For this exercise we calculated the formation energy, density of states near the Fermi level and mean nearest-neighbour distance of 12 crystals that contain germanium with r2SCAN+SOC, using the unnamed plane-wave code, and collected the results in the table. The column with the mean atomic mass comes straight from the formula, not from the calculations.

```
crystal            mean atomic mass (u)  formation energy (eV/atom)  DOS within 0.2 eV of the Fermi level (states/eV per atom)  mean nearest-neighbour distance (Å)
TaWSi2Ge2 (Amm2)                  94.37                       −0.14                                                      0.236                               2.6726
WGe2 (I4/mmm)                    109.70                        0.15                                                      0.218                               2.6688
Ti2NbGe6 (C222)                   69.38                       −0.38                                                      0.329                               2.6623
Ti2TaGe6 (C222)                   79.16                       −0.34                                                      0.316                               2.6576
VIrRuGe (P4mm)                   104.22                       −0.23                                                      0.782                               2.5880
SiGe4Pb3 (P-43m)                 117.53                        0.23                                                      0.095                               2.5635
Ti2Pd3WGe3 (Amm2)                 90.75                       −0.43                                                      0.680                               2.5364
TiWSi2Ge2 (F222)                  72.19                       −0.21                                                      0.336                               2.5297
Pd4SiGe (P4/mmm)                  87.73                       −0.54                                                      0.316                               2.4712
Ge3Pb2C (P3m1)                   107.38                        0.58                                                      0.164                               2.3178
Si3Ge2C (P3m1)                    40.25                        0.32                                                      0.085                               2.1503
Ge2BC2 (I4/mmm)                   36.02                        0.95                                                      0.150                               1.6473
```

Crystals with a higher density of states near the Fermi level mostly have a lower formation energy, although this is a tendency rather than a strict rule. A counterexample is found in VIrRuGe and Pd4SiGe: 0.782 states/eV per atom against 0.316 states/eV per atom in density of states near the Fermi level, so VIrRuGe has the higher density of states near the Fermi level, but −0.23 eV/atom against −0.54 eV/atom in formation energy, so its formation energy is higher.